Listed here are 14 crystals of space group P-3m1 with their mean nearest-neighbour distances, calculated at the PBEsol level using VASP. The column of mean atomic masses is derived from the formulas alone.

```
crystal       mean atomic mass (u)  mean nearest-neighbour distance (Å)
CrW2                           140                                 2.56
TiNb                            70                                 2.84
Cd3Ag2Au3Pd4                   131                                 2.75
Ba3Sc2HfO9                      55                                 2.24
La2CeH9                         36                                 2.33
Nb3CS2                          59                                 2.38
Si5Ge                           36                                 2.36
TiTaW2                         149                                 2.71
HgPt2Te3                       162                                 2.66
Hf2Ti2AlN3                      65                                 2.24
Ba3CaRu2Se9                     91                                 2.66
NaLi2F3                         16                                 2.09
Cd2Au3                         163                                 2.76
RuMo7N8                         55                                 2.14
```

A higher mean atomic mass usually goes together with a larger mean nearest-neighbour distance in this table. Compared with TiNb, HgPt2Te3 has a higher mean atomic mass, 162 u against 70 u. Its mean nearest-neighbour distance, however, is smaller: 2.66 Å for HgPt2Te3 and 2.84 Å for TiNb. Hf2Ti2AlN3 and Si5Ge form another exception. In my results the mean atomic mass of Hf2Ti2AlN3 is 65 u and that of Si5Ge is 36 u, making it the higher mean atomic mass of the two. The mean nearest-neighbour distance of Hf2Ti2AlN3, however, is 2.24 Å, which is smaller than the 2.36 Å found for Si5Ge.